This table gives the elastic constant C13, bulk modulus and formation energy of 14 crystals of space group P4/mmm. The values come from MACE-MPA-0 calculations run in MACE.

\begin{tabular}{lrrr}
\hline
crystal & C13 (GPa) & bulk modulus (GPa) & formation energy (eV/atom) \\
\hline
CaZrSO2 & 33.5 & 77.18 & -2.6404 \\
Cs2AgSbI6 & 8.1 & 14.85 & -0.9575 \\
NbWSi4 & 141.8 & 246.22 & -0.4209 \\
Ba2Sn3PbO9 & 80.5 & 135.85 & -2.0544 \\
Mn2ZnFeC & 98.7 & 158.52 & -0.0352 \\
BaSrNb2O6 & 88.9 & 162.80 & -2.9136 \\
Ba2ZrNbO6 & 86.0 & 151.39 & -3.1307 \\
CoNi2PtRu4 & 220.3 & 277.13 & 0.1515 \\
Ba4Sn5PbO15 & 78.7 & 134.69 & -2.1643 \\
RbLaPb2O6 & 63.0 & 108.16 & -1.7245 \\
Sc2CoPb & 53.6 & 73.85 & -0.3392 \\
TiCu & 106.7 & 114.49 & -0.0505 \\
NbGaCo2 & 156.2 & 182.31 & -0.2354 \\
CsLiNb2O6 & 76.2 & 160.20 & -2.3910 \\
\hline
\end{tabular}

In most cases, the crystal with the higher bulk modulus also has the higher elastic constant C13. Some pairs break this pattern. CsLiNb2O6 and TiCu go against this tendency. CsLiNb2O6 has the higher bulk modulus of the two (160.20 GPa against 114.49 GPa). Yet its elastic constant C13 is lower (76.2 GPa against 106.7 GPa). Among the crystals, 3 contain cobalt. Their mean elastic constant C13 is 143.4 GPa, against 78.4 GPa for the rest. The largest value of the elastic constant C13 is 220.3 GPa, for CoNi2PtRu4. The smallest is 8.1 GPa, for Cs2AgSbI6.